Films that contain boron: surface energy and mean nearest-neighbour distance

Here are 14 films that contain boron with their surface energy and mean nearest-neighbour distance. The values come from SevenNet-l3i5 calculations run in SevenNet.

| crystal | crystal structure | film | surface energy (J/m²) | mean nearest-neighbour distance (Å) |
|---|---|---|---|---|
| AlBN2(010) | Cm | 6.8 Å | 1.5 | 1.57 |
| LaBO3(010) | Pnma | 10.2 Å | 1.1 | 1.58 |
| Ba2CaB2O6(100) | C2/m | 4.2 Å | 0.8 | 1.72 |
| BP(11-20) | R-3m | 4.8 Å | 1.7 | 1.80 |
| CoNiB2(010) | Amm2 | 4.3 Å | 2.6 | 1.91 |
| MgB2(10-11) | P6/mmm | 8.5 Å | 1.6 | 1.92 |
| FeB(001) | Pnma | 7.9 Å | 2.6 | 1.93 |
| TiFeB2(100) | Pmn2_1 | 9.1 Å | 2.8 | 1.95 |
| CoB(010) | Cmcm | 3.6 Å | 2.2 | 1.95 |
| Th3B2C3(110) | P2/m | 10.4 Å | 0.8 | 2.00 |
| TiB(001) | Pnma | 9.0 Å | 2.9 | 2.02 |
| Co2B(101) | I4/mcm | 4.8 Å | 2.6 | 2.03 |
| Mn2GaB(010) | Pmn2_1 | 12.9 Å | 1.1 | 2.08 |
| AlInBSb3(010) | Cm | 4.2 Å | 0.3 | 2.35 |

At the top end for mean nearest-neighbour distance is AlInBSb3(010) with 2.35 Å. At the bottom is AlBN2(010) with 1.57 Å. The surface energy and the mean nearest-neighbour distance don't appear to be related in any obvious way here.